Crystals of space group Cm that contain phosphorus: density and volume per atom

Listed below are 11 crystals of space group Cm that contain phosphorus together with their density and volume per atom, as calculated in tblite at the GFN1-xTB level. The mean atomic mass in the table is not a calculated result. It follows directly from the chemical formula.

```
crystal      density (g/cm³)  mean atomic mass (u)  volume per atom (Å³)
In2AsP                 5.111                 83.88                27.252
GaIn4As2P3             4.927                 77.18                26.008
Ga6As5P                4.796                 68.66                23.774
Ga4As3P                4.701                 66.83                23.605
Ga2AsP                 4.395                 61.34                23.176
AlGaInAsP2             4.151                 58.07                23.226
Al2In2AsP3             3.959                 56.43                23.667
Al3Ga2As3P2            3.804                 50.71                22.135
Al2In2BP5              3.541                 44.93                21.069
Al2AsP                 3.092                 39.96                21.465
Al3InP4                2.921                 39.96                22.719
```

As a general trend, a crystal with a larger volume per atom tends to have a higher mean atomic mass too. Compare Al2In2AsP3 with Ga2AsP. The volume per atom is 23.667 Å³ for Al2In2AsP3 and 23.176 Å³ for Ga2AsP, so Al2In2AsP3 has the larger volume per atom, but its mean atomic mass is lower: 56.43 u against 61.34 u. The volume per atom ranges from 21.069 Å³ for Al2In2BP5 up to 27.252 Å³ for In2AsP. Averaged over the 6 crystals that contain aluminium, the volume per atom is 22.380 Å³. For the remaining crystals it is 24.763 Å³. Consider Al2AsP 21.465 Å³, Ga2AsP 23.176 Å³, In2AsP 27.252 Å³. Here a single element moves down its group, and with each step the volume per atom becomes larger. A word of caution: calculations like these cannot establish that every crystal listed can be made, and some exist only on paper.